The table below lists the lattice parameter a, Young's modulus, elastic constant C12 and formation energy of 7 crystals of space group P-3m1 that contain nitrogen, calculated with MACE-MPA-0 in MACE.

| crystal | a (Å) | Young's modulus (GPa) | C12 (GPa) | formation energy (eV/atom) |
|---|---|---|---|---|
| Nb4CS2N | 3.28 | 212.9 | 97 | -0.91 |
| Nb8Al2C3N3 | 3.14 | 252.1 | 156 | -0.70 |
| Zr8Al2C3N3 | 3.30 | 268.7 | 100 | -1.11 |
| Zr3HfV2N6 | 3.11 | 280.5 | 115 | -1.19 |
| Zr2HfCN2 | 3.26 | 397.9 | 158 | -1.53 |
| Ti4CN3 | 3.00 | 400.3 | 142 | -1.45 |
| Ti2NbCN2 | 3.05 | 433.0 | 170 | -1.28 |

Sorting the table by elastic constant C12 shows the Young's modulus changing in the same direction in most cases, if not in all. Not every pair follows it, however. For Nb8Al2C3N3 the elastic constant C12 is 156 GPa and for Zr3HfV2N6 it is 115 GPa, so Nb8Al2C3N3 has the higher elastic constant C12, but its Young's modulus of 252.1 GPa is lower than the 280.5 GPa found for Zr3HfV2N6. A near match in elastic constant C12 (156 GPa for Nb8Al2C3N3, 158 GPa for Zr2HfCN2) does not carry over to the Young's modulus, which is 252.1 GPa for Nb8Al2C3N3 and 397.9 GPa for Zr2HfCN2. Calculations of this kind do not show whether all of these crystals can actually be made, and some of them exist only on paper.